Here we have 6 elemental crystals. For each one, the volume per atom, basal-plane product of resistivity and mean free path, Drude plasma energy and density were calculated with PW91 in SIESTA.

| crystal | volume per atom (Å³) | basal-plane product of resistivity and mean free path (×10⁻¹⁶ Ω m²) | Drude plasma energy (eV) | density (g/cm³) |
|---|---|---|---|---|
| Tc (hcp) | 14.58 | 5.7 | 8.01 | 11.15 |
| Bi (R-3m) | 36.94 | 79.6 | 2.17 | 9.39 |
| Cd (hcp) | 22.13 | 10.7 | 8.19 | 8.43 |
| Si (I4_1/amd) | 15.67 | 6.4 | 10.38 | 2.98 |
| Al (I4_1/amd) | 19.54 | 5.2 | 12.26 | 2.29 |
| Na (hcp) | 36.58 | 14.0 | 6.17 | 1.04 |

Put the volume per atom next to the basal-plane product of resistivity and mean free path. Where the volume per atom is larger, the basal-plane product of resistivity and mean free path is mostly larger as well. Compare Al with Tc. The volume per atom is 19.54 Å³ for Al and 14.58 Å³ for Tc. The basal-plane product of resistivity and mean free path is 5.2 ×10⁻¹⁶ Ω m² for Al and 5.7 ×10⁻¹⁶ Ω m² for Tc. So here the trend breaks, since the basal-plane product of resistivity and mean free path of Al is smaller. The volume per atom of Bi is 36.94 Å³. That of Na is 36.58 Å³, nearly the same. But their basal-plane product of resistivity and mean free path values, 79.6 ×10⁻¹⁶ Ω m² and 14.0 ×10⁻¹⁶ Ω m², are clearly apart.

One thing to remember: PW91 usually gives slightly larger volumes than measured. The densities then come out slightly low.